**A table of transverse speed of sound, shear modulus, elastic constant C11 and density of states near the Fermi level for crystals of space group Fm-3m**

Below are 8 crystals of space group Fm-3m with their transverse speed of sound, shear modulus, elastic constant C11 and density of states near the Fermi level, each calculated with PBE using GPAW.

| crystal | transverse speed of sound (km/s) | shear modulus (GPa) | C11 (GPa) | DOS within 0.2 eV of the Fermi level (states/eV per atom) |
|---|---|---|---|---|
| Ba2TiTaO6 | 3.685 | 99.2 | 294.8 | 0.2 |
| Ba2TiNbO6 | 3.963 | 98.4 | 290.6 | 0.2 |
| TaFe3 | 2.724 | 83.1 | 283.8 | 0.5 |
| Li3In | 2.191 | 14.7 | 33.3 | 0.4 |
| K2WCl6 | 1.378 | 6.0 | 18.4 | 1.2 |
| Cs2TaCl6 | 1.111 | 4.6 | 13.9 | 1.0 |
| Cs2WCl6 | 1.080 | 4.4 | 13.4 | 1.5 |
| Cs2MoCl6 | 1.099 | 3.9 | 12.7 | 0.8 |

- The crystals Cs2WCl6 and Cs2MoCl6 have nearly the same transverse speed of sound, 1.080 km/s and 1.099 km/s, but clearly different values of density of states near the Fermi level, 1.5 states/eV per atom and 0.8 states/eV per atom.
- On the whole, a higher transverse speed of sound goes with a lower density of states near the Fermi level, but not in every case.
- Compare K2WCl6 and Cs2MoCl6. The transverse speed of sound is higher for K2WCl6 (1.378 km/s against 1.099 km/s), but the density of states near the Fermi level of K2WCl6 is higher (1.2 states/eV per atom against 0.8 states/eV per atom), contrary to the trend.
- The 4 crystals that contain chlorine have a mean density of states near the Fermi level of 1.1 states/eV per atom, and the others one of 0.3 states/eV per atom.